# Silver vacancies and their calculated defect formation energy and maximum shift of a host atom

We have now completed PET-MAD-S 1.6 calculations in UPET for 14 silver vacancies, and the table below gives the resulting defect formation energy and maximum shift of a host atom for each of them.

```
crystal   crystal structure                                                               defect  defect formation energy (eV)  max. shift of a host atom (Å)
GaAgSbCl                R3m                                         Ag vacancy, cell of 27 atoms                        -0.348                          0.272
Ag3As                P6_3cm                           Ag vacancy (site 3 of 4), cell of 23 atoms                         0.243                          0.169
SrAgAs             P6_3/mmc                                         Ag vacancy, cell of 23 atoms                         0.266                          0.096
BaAg4Sb2               R-3m                          Ag vacancy (10-fold site), cell of 27 atoms                         0.291                          0.182
Ag6SnSb                Pmm2                           Ag vacancy (site 1 of 4), cell of 31 atoms                         0.336                          0.077
Ca2In8Ag             P4/mmm                                         Ag vacancy, cell of 43 atoms                         0.364                          0.162
InAg6Sn              P4/mmm           Ag vacancy (next to 8 Ag, 2 In and 2 Sn), cell of 31 atoms                         0.483                          0.123
InAgS2                 Fdd2  Ag vacancy, −1% biaxial strain in the (110) plane, cell of 31 atoms                         0.691                          0.223
ScAlAg2             Heusler                                         Ag vacancy, cell of 31 atoms                         0.714                          0.297
Al6Ag                  C2/m                                         Ag vacancy, cell of 27 atoms                         0.727                          0.061
MgAg2                  C2/m                           Ag vacancy (site 3 of 3), cell of 35 atoms                         0.782                          0.125
LiAg3O2                Ibam                           Ag vacancy (4-fold site), cell of 23 atoms                         1.031                          0.342
KAgMo2C2              P-6m2                                         Ag vacancy, cell of 23 atoms                         1.365                          0.049
Ag3O4                P2_1/c                           Ag vacancy (site 2 of 2), cell of 27 atoms                         2.986                          0.328
```

The largest maximum shift of a host atom in the table belongs to the Ag vacancy in LiAg3O2 (0.342 Å), and the smallest to the Ag vacancy in KAgMo2C2 (0.049 Å). We see no clear relation between the maximum shift of a host atom and the defect formation energy in this table. The defect energies are for neutral defects, taking the pure elements as the reservoir for the atoms that are added or removed.